Shown below are 9 point defects in crystals that contain boron with their defect formation energy and outward shift of the neighbours. All values were calculated with PET-OMat-S using UPET 0.3.1.

```json
[
  {"crystal": "B3SbAs2", "crystal structure": "P3m1", "defect": "As vacancy (site 1 of 2), cell of 23 atoms", "defect formation energy (eV)": 4.0, "mean outward shift of neighbours (Å)": 0.740},
  {"crystal": "BC2N", "crystal structure": "Pmm2", "defect": "N-on-B antisite, cell of 32 atoms", "defect formation energy (eV)": 5.7, "mean outward shift of neighbours (Å)": 0.056},
  {"crystal": "MgAl3B8", "crystal structure": "P6/mmm", "defect": "Mg vacancy, cell of 47 atoms", "defect formation energy (eV)": 1.2, "mean outward shift of neighbours (Å)": 0.003},
  {"crystal": "FeCoB", "crystal structure": "Fmmm", "defect": "B vacancy, cell of 35 atoms", "defect formation energy (eV)": 1.4, "mean outward shift of neighbours (Å)": -0.011},
  {"crystal": "LaAl2Ru2B", "crystal structure": "P4/mmm", "defect": "Ru-on-Al antisite, cell of 24 atoms", "defect formation energy (eV)": 2.1, "mean outward shift of neighbours (Å)": -0.024},
  {"crystal": "Fe3CoB4", "crystal structure": "Amm2", "defect": "B vacancy (site 1 of 3), cell of 23 atoms", "defect formation energy (eV)": 1.2, "mean outward shift of neighbours (Å)": -0.034},
  {"crystal": "Al2GaBAs4", "crystal structure": "Cm", "defect": "Al vacancy (site 1 of 2), cell of 31 atoms", "defect formation energy (eV)": 2.6, "mean outward shift of neighbours (Å)": -0.083},
  {"crystal": "B2PN", "crystal structure": "P3m1", "defect": "N-on-P antisite, cell of 36 atoms", "defect formation energy (eV)": -1.8, "mean outward shift of neighbours (Å)": -0.216},
  {"crystal": "B2SeC", "crystal structure": "R3m", "defect": "Se vacancy, cell of 27 atoms", "defect formation energy (eV)": 0.6, "mean outward shift of neighbours (Å)": -0.314}
]
```

There is a tendency for a higher defect formation energy to go with a larger outward shift of the neighbours. The trend does not hold everywhere. Compared with the Mg vacancy in MgAl3B8, the Al vacancy in Al2GaBAs4 has a higher defect formation energy (2.6 eV against 1.2 eV), but its outward shift of the neighbours is smaller (-0.083 Å against 0.003 Å). Among these crystals, the outward shift of the neighbours is largest for the As vacancy in B3SbAs2 and smallest for the Se vacancy in B2SeC, at 0.740 Å and -0.314 Å respectively.

These are neutral defects, and the stated energies correspond to exchanging atoms with the pure elements.